A worked example: volume per atom, formation energy, density and Young's modulus in crystals of space group P2_1/m

Each row of the table is one of 6 crystals of space group P2_1/m, and the columns give the volume per atom, formation energy, density and Young's modulus. These values were obtained by calculation with SevenNet-l3i5+D3(BJ) in SevenNet.

```
crystal	volume per atom (Å³)	formation energy (eV/atom)	density (g/cm³)	Young's modulus (GPa)
Mg2ZnO3	9.5	-2.35	4.7	225
Mg2CdO3	10.7	-2.20	5.4	198
MgZnCdO3	10.8	-1.71	6.4	152
Mg2Ga2O5	12.0	-2.28	4.1	123
RbY2AgF8	16.1	-3.43	4.5	60
AgCNO	14.4	-0.26	4.3	23
```

Scanning the volume per atom column, you will find the largest value for RbY2AgF8, at 16.1 Å³, and the smallest for Mg2ZnO3, at 9.5 Å³. A crystal with a larger volume per atom will, more often than not, have a lower Young's modulus. The trend breaks for RbY2AgF8 and AgCNO: RbY2AgF8 has a larger volume per atom (16.1 Å³, against 14.4 Å³ for AgCNO), but the Young's modulus of RbY2AgF8 is higher, at 60 GPa against 23 GPa.